Films with (001) faces compared by density of states near the Fermi level and work function

Calculated with LDA in GPAW, the density of states near the Fermi level and work function of 16 films with (001) faces are collected in the table below. Relaxation of the crystal structures had been carried out with PBE beforehand.

| crystal | crystal structure | film | DOS within 0.2 eV of the Fermi level (states/eV per atom) | work function (eV) |
|---|---|---|---|---|
| HfC(001) | rock salt | 7.0 Å | 0.172 | 4.260 |
| NbPS(001) | Immm | 12.0 Å | 0.328 | 5.426 |
| Ta2NbC3(001) | Immm | 14.3 Å | 0.434 | 4.466 |
| PdSbTe(001) | P2_13 | 13.3 Å | 0.456 | 4.906 |
| VB(001) | Cmcm | 8.9 Å | 0.472 | 4.308 |
| W2MoSi6(001) | Immm | 9.7 Å | 0.513 | 5.111 |
| InP(001) | rock salt | 8.3 Å | 0.614 | 5.051 |
| ScAg2(001) | I4/mmm | 17.9 Å | 0.663 | 4.763 |
| Ta2C(001) | Fd-3m | 8.8 Å | 0.691 | 4.296 |
| HfVGe(001) | I4/mmm | 7.2 Å | 0.750 | 3.512 |
| TiSi2(001) | Fddd | 4.3 Å | 0.801 | 4.200 |
| KFeSe2(001) | C2/c | 7.8 Å | 0.822 | 4.546 |
| ZrNi(001) | Cmcm | 10.2 Å | 0.890 | 4.160 |
| TiRuSi(001) | – | 7 Å, Si at the surface | 1.067 | 3.938 |
| Hf2Cd(001) | I4/mmm | 13.7 Å | 1.173 | 4.417 |
| Pt(001) | fcc | 9.9 Å | 1.880 | 6.077 |

There is no evident trend linking density of states near the Fermi level to work function in the data below. Ta2NbC3(001) and Hf2Cd(001) have nearly the same work function (4.466 eV and 4.417 eV) but clearly different densities of states near the Fermi level (0.434 states/eV per atom and 1.173 states/eV per atom).